# Poisson's ratio, transverse speed of sound and volume per atom for a set of crystals of four elements

For 18 crystals of four elements, the Poisson's ratio, transverse speed of sound and volume per atom were calculated with SevenNet 0.13.0 at the SevenNet-0 level and are given in the table.

```
crystal	Poisson's ratio	transverse speed of sound (km/s)	volume per atom (Å³)
Si2GeSnO8 (P2/m)	0.27	4.98	9.6
Ba3Ti2SnO9 (P-3m1)	0.25	3.87	13.6
Y3Sc2GaN6 (Cm)	0.29	3.86	13.1
Ba3ZrHf2O9 (P4/mmm)	0.25	3.57	15.0
Al2GeSnO6 (R3)	0.32	3.46	10.5
Sn2BiSbO7 (Imma)	0.32	2.97	13.8
ZrCo6Si3Ge3 (P-6m2)	0.36	2.86	12.8
Sr2TiN2Cl2 (I4/mmm)	0.23	2.86	18.5
Hf2Ti2MoN5 (R3m)	0.36	2.83	10.5
HfRuSn2O6 (C2/m)	0.27	2.71	13.1
Ba2LiGaO4 (P4/mmm)	0.31	2.51	16.5
ZnIn4HgO8 (F-43m)	0.36	2.36	14.1
GaInAsP (I2_12_12_1)	0.31	2.27	24.8
Al2CuIrRu2 (P4/mmm)	0.39	2.16	13.7
NiSnBi2O6 (R3)	0.30	2.15	13.6
In4Sb2AsP (R3m)	0.36	1.54	32.2
Sr3CaIn2Pd4 (P1)	0.37	1.46	25.7
Cs4GaB3Se12 (P1)	0.34	0.91	32.3
```

A larger volume per atom usually goes together with a lower transverse speed of sound in this table. One exception is Sr2TiN2Cl2. Its volume per atom is larger than that of NiSnBi2O6 (18.5 Å³ against 13.6 Å³), but its transverse speed of sound, 2.86 km/s, is higher than that of NiSnBi2O6, 2.15 km/s.